### Formation energy, minimum direct gap and maximum zone-centre phonon frequency without LO shift of crystals that contain bismuth

The formation energy, minimum direct gap and maximum zone-centre phonon frequency without LO shift shown here for 10 crystals that contain bismuth are calculated values. The unnamed code was used, with HSE06 as the method.

```
crystal    structure  formation energy (eV/atom)  minimum direct gap (eV)  max. phonon at Γ, no LO shift (cm⁻¹)
Ca2ScBiO6        R-3                      -2.468                    4.275                                713.96
Sr2ScBiO6        R-3                      -2.481                    3.966                                732.49
Ba2TaBiO6      Fm-3m                      -2.559                    3.707                                820.56
NbBiO4          P2/c                      -2.119                    3.345                                760.81
InBi2BrO4     P4/mmm                      -1.279                    3.131                                566.16
CuBiO2          R-3m                      -0.791                    2.993                                626.19
Bi2SeO2       I4/mmm                      -0.901                    2.185                                438.37
Bi4TeSO4        Cmmm                      -0.830                    1.825                                477.97
MgBi2O6         C2/m                      -1.010                    1.579                                714.04
ZnBiAsSe         R3m                      -0.332                    0.635                                230.56
```

- A tendency can be seen for the formation energy to be lower in crystals whose minimum direct gap is larger.
- An exception is found for CuBiO2 and MgBi2O6: the minimum direct gap of CuBiO2 is larger (2.993 eV against 1.579 eV), yet its formation energy is higher (-0.791 eV/atom against -1.010 eV/atom).
- The tendency is also broken by Ca2ScBiO6 and Ba2TaBiO6. With 4.275 eV, the minimum direct gap of Ca2ScBiO6 is larger than the 3.707 eV of Ba2TaBiO6, whereas its formation energy of -2.468 eV/atom is higher than the -2.559 eV/atom of Ba2TaBiO6.
- Among the listed crystals, the formation energy is highest for ZnBiAsSe, at -0.332 eV/atom, and lowest for Ba2TaBiO6, at -2.559 eV/atom.

It should be kept in mind that some of these crystals exist only on paper. Calculations of this kind do not establish whether they can be made.